**A look at effective electron mass, mean nearest-neighbour distance and minimum direct gap in crystals of two elements**

Using CP2K 2026.2 and rev-vdW-DF2, we calculated the effective electron mass, mean nearest-neighbour distance and minimum direct gap for 18 crystals of two elements, and the table shows the results.

```
crystal     structure  electron mass (mₑ)  mean nearest-neighbour distance (Å)  minimum direct gap (eV)
SiO2         I4_1/amd                0.42                               1.7676                    6.446
SiO2               Cc                0.53                               1.6205                    5.430
HfO2         P4_2/nmc                0.78                               2.0542                    4.818
HfO2           Pca2_1                1.79                               2.0486                    4.598
NaN3             C2/m                1.03                               1.5056                    4.366
CaO         rock salt                0.55                               2.4102                    4.070
ZrO2         I4_1/amd                0.62                               2.0768                    4.066
OsO4             C2/c                2.40                               1.7127                    3.364
SiS2            I-42d                0.45                               2.1507                    3.002
SiS2             Ibam                0.91                               2.1458                    2.927
TiO2         I4_1/amd                0.57                               1.9430                    2.372
BrF3           Cmc2_1                1.49                               1.8934                    2.112
Rb2Te    antifluorite                0.28                               3.6904                    1.922
SiTe2           I-42d                0.41                               2.5633                    1.309
HfS2         P4_2/nmc                0.46                               2.5147                    0.810
K3Sb            Fm-3m                0.10                               3.6712                    0.689
WSe3           P4/ncc                0.37                               2.3706                    0.502
Si3Ge7            R3m                0.03                               2.4415                    0.309
```

Crystals with a larger mean nearest-neighbour distance tend to have a smaller effective electron mass, though not in every case. The trend does not hold for SiS2 (Ibam) and SiO2 (I4_1/amd). With 2.1458 Å against 1.7676 Å, SiS2 (Ibam) is the one whose mean nearest-neighbour distance is larger, but its effective electron mass is larger (0.91 mₑ against 0.42 mₑ). Of all the crystals here, OsO4 has the largest effective electron mass (2.40 mₑ) and Si3Ge7 the smallest (0.03 mₑ).